For 13 crystals of three elements, minimum optical phonon frequency, mean nearest-neighbour distance and maximum zone-centre phonon frequency without LO shift were computed using PW91 in SIESTA 5.4.2, and the results are collected below.

| crystal | min. optical phonon at Γ (cm⁻¹) | mean nearest-neighbour distance (Å) | max. phonon at Γ, no LO shift (cm⁻¹) |
|---|---|---|---|
| W2MoO9 (Cmmm) | -366.8 | 1.914 | 988.6 |
| KLiTe2 (P6_3/mmc) | -35.7 | 3.086 | 184.9 |
| BaPI (Cc) | 31.9 | 2.931 | 179.3 |
| In2SbP (R3m) | 41.5 | 2.672 | 283.7 |
| GaIn2Sb3 (Imm2) | 42.4 | 2.767 | 194.7 |
| Zn2TeSe (P3m1) | 43.0 | 2.527 | 210.9 |
| In2AsP (R3m) | 47.3 | 2.621 | 291.9 |
| CsClO4 (F-43m) | 66.0 | 1.804 | 995.6 |
| LuPdGe (P6_3mc) | 71.9 | 2.697 | 198.9 |
| ScInO3 (P6_3/mmc) | 77.4 | 2.105 | 627.4 |
| ZrGeO4 (Cmmm) | 104.7 | 1.979 | 755.8 |
| IrWO4 (Cmmm) | 111.7 | 1.985 | 724.2 |
| MgSnN2 (P3m1) | 129.8 | 2.084 | 628.0 |

Sorting by maximum zone-centre phonon frequency without LO shift puts the crystals roughly, but not strictly, in order of falling mean nearest-neighbour distance. Compare KLiTe2 with BaPI. The maximum zone-centre phonon frequency without LO shift of KLiTe2 is 184.9 cm⁻¹, that of BaPI 179.3 cm⁻¹, and yet the mean nearest-neighbour distance of KLiTe2 (3.086 Å) is larger than that of BaPI (2.931 Å).

In the phonon table, a negative frequency stands for an imaginary one. Any such entry means the structure is not stable in this form.